This table contains mean nearest-neighbour distance, density of states near the Fermi level, work function and surface energy of 9 films that contain silicon. The values come from LDA calculations run in CP2K 2026.2.

```
crystal,crystal structure,film,mean nearest-neighbour distance (Å),DOS within 0.2 eV of the Fermi level (states/eV per atom),work function (eV),surface energy (J/m²)
Ti2SiGe(100),C2/m,8.7 Å,2.58,0.7,3.914,1.359
MoSiGe(110),I4mm,11.5 Å,2.54,0.5,4.599,2.339
Ti2SiGe3(100),C2,6.5 Å,2.54,0.6,4.392,1.819
MoSi2(110),I4/mmm,6.8 Å,2.53,0.5,4.684,2.573
ZrCuSiAs(100),P4/nmm,5.5 Å,2.50,0.7,4.850,2.056
TiSi(001),Pnma,10.0 Å,2.43,0.8,4.213,2.872
NiSi(110),Pmmn,11.0 Å,2.28,0.2,4.894,1.242
Co3Ni2Si10(100),C2/m,10.8 Å,2.25,0.4,5.064,2.248
SiC(10-10),NiAs type,12.4 Å,1.98,0.4,6.075,3.634
```

- Work function and density of states near the Fermi level tend to move in opposite directions here. Crystals with a larger work function mostly show a lower density of states near the Fermi level.
- ZrCuSiAs(100) and MoSiGe(110) do not follow this tendency. ZrCuSiAs(100) has the larger work function (4.850 eV against 4.599 eV), but its density of states near the Fermi level is higher (0.7 states/eV per atom against 0.5 states/eV per atom).
- ZrCuSiAs(100) and NiSi(110) are nearly matched in work function, at 4.850 eV and 4.894 eV. Their density of states near the Fermi level values, 0.7 states/eV per atom and 0.2 states/eV per atom, are not.
- The density of states near the Fermi level ranges from 0.2 states/eV per atom for NiSi(110) to 0.8 states/eV per atom for TiSi(001).